### Comparing elemental crystals by density and volume per atom

The table below lists the density and volume per atom of 10 elemental crystals, all calculated with SCAN in GPAW.

| crystal | structure | density (g/cm³) | volume per atom (Å³) |
|---|---|---|---|
| Hf | fcc | 13.6 | 21.726 |
| Ge | diamond | 5.3 | 22.795 |
| Ti | fcc | 4.6 | 17.258 |
| Ag | hcp | 10.5 | 17.138 |
| Al | fcc | 2.8 | 16.131 |
| Sc | hcp | 3.0 | 24.868 |
| Sb | Pm-3m | 7.0 | 28.979 |
| Li | bcc | 0.6 | 20.933 |
| Si | I4_1/amd | 3.1 | 15.044 |
| Pd | fcc | 11.9 | 14.870 |

Hf comes out with the highest density, at 13.6 g/cm³, while Li has the lowest density, at 0.6 g/cm³. The volume per atom and the density show no obvious trend against each other in this set. Density in g/cm³ is 1.6605 times the mean atomic mass in u divided by the volume per atom in Å³. With a volume per atom of 17.258 Å³ for Ti and 17.138 Å³ for Ag, the two are almost equal there, yet the density is 4.6 g/cm³ against 10.5 g/cm³.